The table lists the net spin moment per atom, energy above the bulk and work function of 10 sheets that contain oxygen, calculated with PBE+D3(BJ) in GPAW.

```
crystal            form  net moment per atom (μB)  energy above the bulk (J/m²)  work function (eV)
V2CO2      single layer                      0.21                          0.47               5.341
CrCo3O8        2 layers                      0.27                          0.33               7.509
CoO2           3 layers                      0.32                          0.34               7.644
FeCoO4         2 layers                      0.50                          0.30               7.477
Ca2FeClO3  single layer                      0.60                          0.49               4.673
VClO           2 layers                      0.67                          0.27               5.202
VOF        single layer                      0.67                          0.41               5.450
VMn3O8     single layer                      0.83                          0.29               6.539
Mn2FeO6        2 layers                      0.89                          0.26               7.184
Mn3CrO8    single layer                      0.92                          0.27               7.099
```

Of all entries, Mn3CrO8 reaches the largest net spin moment per atom (0.92 μB) and V2CO2 the smallest (0.21 μB). Crystals with a higher energy above the bulk mostly have a smaller net spin moment per atom.

Ca2FeClO3 and CrCo3O8 run against this tendency: Ca2FeClO3 has the higher energy above the bulk (0.49 J/m² against 0.33 J/m²), yet its net spin moment per atom is larger, 0.60 μB against 0.27 μB. Of the crystals listed, 3 contain manganese. Their mean net spin moment per atom is 0.88 μB, while that of the others is 0.46 μB.